### Mean nearest-neighbour distance, density and formation energy of crystals that contain zirconium

Collected below are 10 crystals that contain zirconium and their mean nearest-neighbour distance, density and formation energy, each value the result of a PBEsol calculation in CP2K 2026.2.

\begin{tabular}{lrrrr}
\hline
crystal & structure & mean nearest-neighbour distance (Å) & density (g/cm³) & formation energy (eV/atom) \\
\hline
ZrHfO4 & Pban & 2.05 & 8.41 & -3.61 \\
ZrHfTi2O8 & Imm2 & 1.97 & 5.95 & -3.32 \\
Ca2ZrTiO6 & P4mm & 2.03 & 4.04 & -3.23 \\
PbZrO3 & P4mm & 2.15 & 7.92 & -2.56 \\
ZrPt2Si2 & I4/mmm & 2.48 & 11.25 & -0.89 \\
ZrPd2Si2 & I4/mmm & 2.48 & 7.62 & -0.85 \\
Zr10Ge7 & P-31m & 2.74 & 7.18 & -0.85 \\
Zr2Fe2AsI & R3m & 2.51 & 7.89 & -0.37 \\
Zr10Pb7 & P-31m & 2.95 & 9.85 & -0.25 \\
ZrWSe5 & I4mm & 2.41 & 3.92 & -0.13 \\
\hline
\end{tabular}

ZrWSe5 tops the list for formation energy with -0.13 eV/atom, while ZrHfO4 comes last with -3.61 eV/atom. Where the mean nearest-neighbour distance is larger, the formation energy is mostly higher too. Zr10Ge7 and ZrWSe5 go against this tendency. Zr10Ge7 has the larger mean nearest-neighbour distance (2.74 Å against 2.41 Å), yet its formation energy is lower than that of ZrWSe5: -0.85 eV/atom compared with -0.13 eV/atom.